# Calculated maximum zone-centre phonon frequency without LO shift and formation energy for crystals that contain cobalt

SevenNet-0 calculations with SevenNet 0.13.0 were performed for 10 crystals that contain cobalt, and the resulting maximum zone-centre phonon frequency without LO shift and formation energy are given in the table.

| crystal | structure | max. phonon at Γ, no LO shift (cm⁻¹) | formation energy (eV/atom) |
|---|---|---|---|
| CoNiSi4 | P4/mmm | 367.6 | -0.44 |
| Nb2Co3Mo | R-3m | 265.9 | -0.15 |
| Al5Co2Ru3 | P2/m | 339.1 | -0.68 |
| CoPdSiGe | Pm | 378.0 | -0.50 |
| CoWSi4 | P4/mmm | 396.2 | -0.35 |
| NbAlCo2 | P4/mmm | 271.9 | -0.38 |
| Nb2MnCoSb2 | R3m | 229.2 | -0.12 |
| Fe3Co2Pd | P-3m1 | 274.6 | -0.03 |
| FeCoPtRh | Pmmm | 188.3 | -0.12 |
| TiTaNb2Co8 | P3m1 | 320.6 | -0.24 |

- With -0.03 eV/atom, the formation energy of Fe3Co2Pd is the highest in the set. The lowest formation energy, -0.68 eV/atom, is calculated for Al5Co2Ru3.
- As a general tendency, crystals whose maximum zone-centre phonon frequency without LO shift is higher have a lower formation energy.
- This tendency is not followed by CoWSi4 and Al5Co2Ru3. Although the maximum zone-centre phonon frequency without LO shift of CoWSi4 is higher (396.2 cm⁻¹ against 339.1 cm⁻¹), its formation energy of -0.35 eV/atom is higher than the -0.68 eV/atom of Al5Co2Ru3.
- Fe3Co2Pd and Nb2Co3Mo do not follow the tendency either. With 274.6 cm⁻¹ against 265.9 cm⁻¹, the maximum zone-centre phonon frequency without LO shift of Fe3Co2Pd is higher, but its formation energy is higher (-0.03 eV/atom against -0.15 eV/atom).

The synthesisability of these crystals is not addressed by calculations of this type, and a number of them are purely hypothetical.